I used the unnamed code with HSE06 to calculate the band gaps of 9 crystals that contain nitrogen, and the table lists the results. The mean atomic mass follows directly from the formula and does not depend on the calculations.

```
crystal,structure,band gap (eV),mean atomic mass (u)
InN,wurtzite,0.7,64
LaN,rock salt,0.7,76
LaN,zinc blende,2.2,76
GaN,P6_3/mmc,2.7,42
GaN,wurtzite,3.2,42
GaAlN2,R3m,4.0,31
NH4Br,P-43m,5.5,16
AlN,wurtzite,5.6,20
AlN,rock salt,6.1,20
```

Where one crystal has a higher mean atomic mass than another, its band gap is in most cases smaller. Compared with InN, LaN (zinc blende) has a higher mean atomic mass, 76 u against 64 u. Its band gap, however, is larger: 2.2 eV for LaN (zinc blende) and 0.7 eV for InN. The 3 crystals that contain aluminium have a mean band gap of 5.2 eV, and the others one of 2.5 eV.